Data brief: maximum zone-centre phonon frequency without LO shift, density and minimum optical phonon frequency of crystals that contain selenium

For 12 crystals that contain selenium, the maximum zone-centre phonon frequency without LO shift, density and minimum optical phonon frequency were calculated with PET-MAD-S 1.6+D3(BJ) using UPET. The results are tabulated below. The mean atomic mass column followed directly from each formula and was not calculated.

| crystal | max. phonon at Γ, no LO shift (cm⁻¹) | density (g/cm³) | mean atomic mass (u) | min. optical phonon at Γ (cm⁻¹) |
|---|---|---|---|---|
| K2Se (antifluorite) | 130.22 | 2.38 | 52 | 124 |
| Ga2TeSe (R3m) | 295.43 | 5.28 | 87 | 51 |
| BiSb3Te4Se2 (Pm) | 179.89 | 6.57 | 124 | 41 |
| ZnGePbSe4 (I-4) | 269.97 | 5.38 | 94 | 39 |
| GaIn5Se6 (Cm) | 258.86 | 5.43 | 93 | 38 |
| Zn5Hg2Te6Se (Imm2) | 210.04 | 6.47 | 112 | 22 |
| Al4TeSe2S (R3m) | 450.88 | 3.47 | 53 | 21 |
| In4Se3S (Pmn2_1) | 282.98 | 5.28 | 91 | 19 |
| ZrSn3Se4S4 (P3m1) | 351.97 | 5.06 | 74 | 17 |
| Al8Se7S (P3m1) | 456.48 | 3.39 | 50 | 17 |
| W2Mo2Se3S5 (P3m1) | 429.92 | 7.02 | 80 | 15 |
| As4Se3SI4 (Pm) | 355.46 | 5.19 | 90 | -60 |

Across the table, the maximum zone-centre phonon frequency without LO shift ranged from 130.22 cm⁻¹ for K2Se to 456.48 cm⁻¹ for Al8Se7S. Crystals with a higher maximum zone-centre phonon frequency without LO shift mostly had a lower minimum optical phonon frequency. Ga2TeSe and Zn5Hg2Te6Se went against this tendency. Ga2TeSe had the higher maximum zone-centre phonon frequency without LO shift (295.43 cm⁻¹ against 210.04 cm⁻¹), yet its minimum optical phonon frequency (51 cm⁻¹) was higher than that of Zn5Hg2Te6Se (22 cm⁻¹). Al4TeSe2S and ZrSn3Se4S4 formed a further exception. Al4TeSe2S had the higher maximum zone-centre phonon frequency without LO shift (450.88 cm⁻¹ against 351.97 cm⁻¹), yet its minimum optical phonon frequency was higher (21 cm⁻¹ against 17 cm⁻¹). For ZrSn3Se4S4 the maximum zone-centre phonon frequency without LO shift was 351.97 cm⁻¹ and the minimum optical phonon frequency 17 cm⁻¹. For As4Se3SI4 the maximum zone-centre phonon frequency without LO shift was close, at 355.46 cm⁻¹, but the minimum optical phonon frequency was -60 cm⁻¹. The 6 crystals that contain sulfur had a mean maximum zone-centre phonon frequency without LO shift of 387.95 cm⁻¹. The others had a mean of 224.07 cm⁻¹.

Imaginary phonon frequencies were reported with a minus sign in the table. Their presence meant the structure could not be stable in this form.